The table lists the density and volume per atom of 8 crystals that contain selenium, which we calculate with PBE+D3(BJ) in VASP 6.6.1. We compute the mean atomic mass from the formula rather than from the simulations.

```json
[
  {"crystal": "SnSe2", "structure": "P6_3mc", "mean atomic mass (u)": 92, "density (g/cm³)": 6, "volume per atom (Å³)": 25.5},
  {"crystal": "Sn8Se7", "structure": "P1", "mean atomic mass (u)": 100, "density (g/cm³)": 6, "volume per atom (Å³)": 27.4},
  {"crystal": "PbSe", "structure": "rock salt", "mean atomic mass (u)": 143, "density (g/cm³)": 8, "volume per atom (Å³)": 28.9},
  {"crystal": "MgSe", "structure": "rock salt", "mean atomic mass (u)": 52, "density (g/cm³)": 4, "volume per atom (Å³)": 19.9},
  {"crystal": "P2Se2O", "structure": "I4/mmm", "mean atomic mass (u)": 47, "density (g/cm³)": 5, "volume per atom (Å³)": 16.9},
  {"crystal": "Sn4Se3", "structure": "P-1", "mean atomic mass (u)": 102, "density (g/cm³)": 6, "volume per atom (Å³)": 27.7},
  {"crystal": "Ga4Se3S", "structure": "P3m1", "mean atomic mass (u)": 68, "density (g/cm³)": 5, "volume per atom (Å³)": 23.8},
  {"crystal": "SnSe2", "structure": "P6_3/mmc", "mean atomic mass (u)": 92, "density (g/cm³)": 6, "volume per atom (Å³)": 24.3}
]
```

The table shows a tendency for the volume per atom to increase with the mean atomic mass.